The work function, surface energy and density of states near the Fermi level of 9 films with (110) faces that contain carbon have been calculated with PBE, using VASP. The results are collected in the following table.

```
crystal          crystal structure    film  work function (eV)  surface energy (J/m²)  DOS within 0.2 eV of the Fermi level (states/eV per atom)
Mo6C5(110)                    C2/m   8.9 Å               4.031                  1.776                                                       0.48
TiC(110)                 rock salt   7.7 Å               4.067                  3.592                                                       0.43
TiNbCN(110)                 P4/mmm   6.6 Å               3.344                  1.315                                                       0.41
HfTa2Mo2C5(110)               C2/m  11.9 Å               4.018                  2.818                                                       0.36
Ti4CN3(110)                 P4/mmm   6.4 Å               3.130                  1.286                                                       0.35
Hf3TiC2N2(110)                P4mm   4.5 Å               2.682                  1.627                                                       0.35
HfNbC2(110)                 P4/mmm   4.6 Å               3.172                  1.699                                                       0.33
LaC2(110)                   I4/mmm   5.6 Å               2.210                  0.559                                                       0.32
Zr2CN(110)                  P4/mmm  11.6 Å               2.887                  1.439                                                       0.25
```

Crystals with a larger work function tend to have a higher density of states near the Fermi level as well. An exception is found in HfNbC2(110) and Hf3TiC2N2(110): the work function of HfNbC2(110) is larger (3.172 eV against 2.682 eV), yet its density of states near the Fermi level is lower (0.33 states/eV per atom against 0.35 states/eV per atom). For Mo6C5(110) a density of states near the Fermi level of 0.48 states/eV per atom was obtained, the highest in the set, and for Zr2CN(110) one of 0.25 states/eV per atom, the lowest. The work function of Mo6C5(110), 4.031 eV, is close to that of HfTa2Mo2C5(110), 4.018 eV. The density of states near the Fermi level, however, is 0.48 states/eV per atom for Mo6C5(110) and 0.36 states/eV per atom for HfTa2Mo2C5(110).